Using VASP at the PBE level, the formation energy, mean nearest-neighbour distance and density were worked out for 11 crystals of three elements, as the table shows.

```
crystal	structure	formation energy (eV/atom)	mean nearest-neighbour distance (Å)	density (g/cm³)
Pd2SiGe	Pm	-0.44	2.53	8.5
Ta12GaGe3	Fm-3	-0.13	2.67	14.7
TiVO4	P-42_1m	-2.68	1.90	4.4
TaSiC2	Pm	0.06	1.95	7.8
MnCoPd	P3m1	0.10	2.54	9.0
TaCr2W2	I4/mmm	0.06	2.65	14.6
GaHO2	Pa-3	-1.43	1.41	5.5
In2CoAu	Cmmm	0.00	2.77	9.8
Zn2PbN2	P-3m1	0.37	2.24	8.5
CdPbS2	Pmn2_1	-0.51	2.63	5.9
TaAlO4	I4_1/a	-2.87	1.83	7.7
```

Where the density was higher, the mean nearest-neighbour distance was usually larger too. Not every pair followed this tendency. Zn2PbN2 had the higher density (8.5 g/cm³ against 5.9 g/cm³ for CdPbS2), yet its mean nearest-neighbour distance was smaller: 2.24 Å against 2.63 Å. For the 3 crystals that contain oxygen, the average density was 5.9 g/cm³. The remaining crystals averaged 9.8 g/cm³. No crystal in the table exceeded the density of Ta12GaGe3, which came to 14.7 g/cm³, and none fell below the 4.4 g/cm³ of TiVO4.